**Computed effective electron mass and minimum direct gap of crystals of space group P3m1**

We calculated effective electron mass and minimum direct gap for 10 crystals of space group P3m1. The method was PBEsol and the program was VASP. The results are collected in the table below.

\begin{tabular}{lrr}
\hline
crystal & electron mass (mₑ) & minimum direct gap (eV) \\
\hline
CdS & 0.11 & 1.0 \\
ZrHfSiO6 & 1.38 & 2.4 \\
LuCuBrN & 0.33 & 1.9 \\
Cd5SnSe4S2 & 0.14 & 0.7 \\
WSi2GeO8 & 1.71 & 2.5 \\
MgZn4Cd3O8 & 0.09 & 0.3 \\
La3ScO6 & 1.42 & 3.5 \\
MgCd3Sn4O8 & 0.70 & 0.9 \\
InB2PN2 & 0.22 & 0.3 \\
Sc5BN6 & 0.41 & 2.0 \\
\hline
\end{tabular}

Compare the columns for effective electron mass and minimum direct gap. Where the effective electron mass is larger, the minimum direct gap is mostly larger too. The tendency does not hold everywhere. Take MgCd3Sn4O8 and LuCuBrN. The effective electron mass of MgCd3Sn4O8 is 0.70 mₑ and that of LuCuBrN is 0.33 mₑ, so MgCd3Sn4O8 has the larger effective electron mass. Even so, the minimum direct gap of MgCd3Sn4O8 is smaller than that of LuCuBrN, 0.9 eV compared with 1.9 eV.

For the effective electron mass, a mean of 1.06 mₑ holds for the 5 crystals that contain oxygen, and a mean of 0.24 mₑ for the others. WSi2GeO8 has the largest effective electron mass in the table, 1.71 mₑ. At the other end, MgZn4Cd3O8 has the smallest effective electron mass, 0.09 mₑ.